For 8 crystals of space group P3m1, the minimum direct gap, volume per atom, minimum optical phonon frequency and maximum zone-centre phonon frequency without LO shift were calculated with r2SCAN, using the unnamed plane-wave code, and are collected in the following table.

| crystal | minimum direct gap (eV) | volume per atom (Å³) | min. optical phonon at Γ (cm⁻¹) | max. phonon at Γ, no LO shift (cm⁻¹) |
|---|---|---|---|---|
| ScAlBN3 | 3.2 | 10.205 | -76.60 | 1055.3 |
| Cd3Se2S | 1.1 | 27.676 | 22.15 | 288.1 |
| Ga6AsP5 | 1.4 | 20.652 | 47.82 | 388.4 |
| ScIn5N6 | 0.6 | 15.377 | 49.41 | 638.7 |
| Al5InP6 | 2.2 | 21.365 | 49.98 | 479.3 |
| ZnBeTeSe | 1.8 | 22.672 | 62.84 | 500.4 |
| Al2InP3 | 2.4 | 22.186 | 68.83 | 444.4 |
| Mg2SeS | 3.5 | 24.435 | 76.35 | 334.4 |

A tendency can be seen for the maximum zone-centre phonon frequency without LO shift to be lower where the volume per atom is larger. An exception is seen with ZnBeTeSe and Ga6AsP5: ZnBeTeSe has the larger volume per atom (22.672 Å³ against 20.652 Å³), yet its maximum zone-centre phonon frequency without LO shift (500.4 cm⁻¹) is higher than that of Ga6AsP5 (388.4 cm⁻¹). For the 3 crystals that contain selenium, the mean volume per atom is 24.928 Å³. For the remaining ones, it is 17.957 Å³. In the table of phonon frequencies, a negative value should be read as an imaginary frequency. Where one appears, the structure is not stable in the form that was computed.